# Calculated defect formation energy and maximum shift of a host atom of hydrogen interstitials

For this exercise I calculated the defect formation energy and maximum shift of a host atom of 9 hydrogen interstitials with r2SCAN+D3(BJ), running VASP, and collected the results in the table below.

```
crystal,crystal structure,defect,defect formation energy (eV),max. shift of a host atom (Å)
SbOF,Pnma,"H interstitial, cell of 25 atoms",1.55,1.31
GaInSe2,P-3m1,"H interstitial, cell of 33 atoms",1.47,0.51
PtS2,CdI2 type,"H interstitial, cell of 28 atoms",1.01,0.54
Sb8Se5S7,Pm,"H interstitial, cell of 41 atoms",0.91,0.23
ZrTeSe,P3m1,"H interstitial, cell of 28 atoms",0.71,0.22
Pt2Se3S,P3m1,"H interstitial, cell of 25 atoms",0.70,0.47
HfTiSe4,P-3m1,"H interstitial, cell of 25 atoms",0.63,0.13
TiMoSeS3,P3m1,"H interstitial, cell of 25 atoms",0.18,0.08
HgO,P3_121,"H interstitial, cell of 25 atoms",-0.07,0.25
```

No crystal in the table has a defect formation energy above that of the H interstitial in SbOF (1.55 eV) or below that of the H interstitial in HgO (−0.07 eV). As a rule, where the maximum shift of a host atom is larger, the defect formation energy is higher too. There are exceptions, such as the H interstitial in Pt2Se3S and the H interstitial in Sb8Se5S7: the H interstitial in Pt2Se3S has the larger maximum shift of a host atom (0.47 Å against 0.23 Å), yet its defect formation energy is lower (0.70 eV against 0.91 eV). I treat the defects as neutral and take the pure elements as the source and sink for exchanged atoms.